The table below lists the elastic constant C11 and Poisson's ratio of 10 crystals that contain indium. I calculated all values with PBEsol in GPAW.

```
crystal     structure  C11 (GPa)  Poisson's ratio
InFe3C          Pm-3m        421             0.29
InIr3      Cu3Au type        353             0.35
LiIn2Ir       Heusler        144             0.34
In3AsP2        I4/mmm        131             0.30
InAg2Au         P-3m1        127             0.40
Al2InAs3         P3m1        118             0.28
In4AsP3         I-42m         92             0.29
Mg2InCuS4       I-42m         82             0.36
InAuSn2        P4/mmm         71             0.42
KInSe2         I4/mcm         41             0.25
```

If I sort the crystals by elastic constant C11, the Poisson's ratios show no clear pattern along the list. The mean Poisson's ratio is 0.29 for the 3 crystals that contain arsenic and 0.34 for all other crystals here.